# Young's modulus, mean nearest-neighbour distance, elastic constant C33 and elastic constant C13 calculated for crystals of four elements

The table below lists the Young's modulus, mean nearest-neighbour distance, elastic constant C33 and elastic constant C13 of 12 crystals of four elements, all calculated with MACE-MPA-0 in MACE.

```
crystal     structure  Young's modulus (GPa)  mean nearest-neighbour distance (Å)  C33 (GPa)  C13 (GPa)
La2AgAu4Sn       R-3m                     31                               3.0833      90.86      59.54
Hg4TeSe2S        P3m1                     36                               2.6985      65.19      26.36
NaSbTeSe          R3m                     38                               3.0097      39.08      17.96
Mg2Mn4SeS5       P3m1                     40                               2.4613      61.89      35.92
Be3HgTe2S2        R3m                     67                               2.3364     123.24      30.73
NaLiIn2O2      P4/mmm                     97                               2.2322     280.22      26.43
GaBAsP            R3m                    122                               2.1124     203.89      42.69
EuYAl6Ru4      P6/mmm                    134                               2.6463     187.54      99.43
Mg3GaInO6         R3m                    134                               1.9941     212.72      88.12
BaSn2PbO6      P4/mmm                    199                               2.2433     248.30      82.46
YSc2InN4         R-3m                    266                               2.3161     293.09      90.08
Ti2TaWN4         P3m1                    357                               2.1551     657.32     181.68
```

In this set, the mean nearest-neighbour distance was largest for La2AgAu4Sn, with 3.0833 Å, and smallest for Mg3GaInO6, with 1.9941 Å. On the whole, the mean nearest-neighbour distance was smaller where the elastic constant C33 was higher, although the tendency was not strict. The tendency did not hold for YSc2InN4 and GaBAsP. Although the elastic constant C33 of YSc2InN4 was higher (293.09 GPa, compared with 203.89 GPa), its mean nearest-neighbour distance came out larger (2.3161 Å, compared with 2.1124 Å). The results did not tell us which of these crystals can actually be made, and some of them have so far existed only on paper.